### Germanium-doped crystals that contain aluminium: substitution energy, distance to the site's neighbours and change in volume per atom

This table holds substitution energy, distance to the site's neighbours and change in volume per atom of 13 germanium-doped crystals that contain aluminium. None of it is measured. I calculated everything with PET-OMat-S in UPET.

| crystal | crystal structure | defect | substitution energy (eV) | mean distance to neighbours (Å) | change in volume (%) |
|---|---|---|---|---|---|
| TiNbAl6 | C2/m | Ge-doped, cell of 24 atoms | 0.3 | 2.84 | -0.1 |
| Al3Ag | C2/m | Ge-doped, cell of 36 atoms | 0.4 | 2.91 | 0.4 |
| Al5CoAg2 | P-3m1 | Ge-doped, cell of 32 atoms | 0.4 | 2.90 | 0.8 |
| MnAl | P4/mmm | Ge-doped, cell of 32 atoms | 0.4 | 2.66 | -0.2 |
| AlInO3 | R32 | Ge-doped, cell of 40 atoms | 0.8 | 2.00 | -1.5 |
| Al5Sb2As2P | Cm | Ge-doped, cell of 30 atoms | 1.3 | 2.47 | 0.4 |
| AlP | zinc blende | Ge-doped, cell of 32 atoms | 1.4 | 2.38 | -0.3 |
| AlAgTe2 | I-42d | Ge-doped, cell of 40 atoms | 1.5 | 2.81 | 0.8 |
| AlPt3 | I4/mcm | Ge-doped, cell of 32 atoms | 1.5 | 2.80 | 0.4 |
| Al4C3 | R-3m | Ge-doped, cell of 28 atoms | 1.7 | 2.01 | 0.1 |
| Al4As3P | Pmm2 | Ge-doped, cell of 32 atoms | 1.7 | 2.45 | 0.6 |
| ScAlMgO4 | R3m | Ge-doped, +0.5% biaxial strain in the (0001) plane, cell of 28 atoms | 5.0 | 1.94 | 1.1 |
| AlPO4 | I-4 | Ge-doped, cell of 30 atoms | 6.0 | 1.93 | 0.8 |

Crystals with a larger distance to the site's neighbours mostly have a lower substitution energy. Ge-doped AlAgTe2 and Ge-doped AlInO3 go against this. Ge-doped AlAgTe2 has the larger distance to the site's neighbours (2.81 Å against 2.00 Å), yet its substitution energy is higher: 1.5 eV against 0.8 eV. A further case is Ge-doped Al3Ag and Ge-doped TiNbAl6. Ge-doped Al3Ag has a larger distance to the site's neighbours than Ge-doped TiNbAl6 (2.91 Å vs. 2.84 Å), while its substitution energy is higher (0.4 eV vs. 0.3 eV). 3 crystals contain oxygen. Their substitution energy averages 3.9 eV, against 1.1 eV for the remaining ones. Ge-doped AlPO4 has the highest substitution energy in the table, 6.0 eV. Ge-doped TiNbAl6 has the lowest, 0.3 eV.

The energies assume neutral defects. Atoms added or removed come from or go to the pure elements.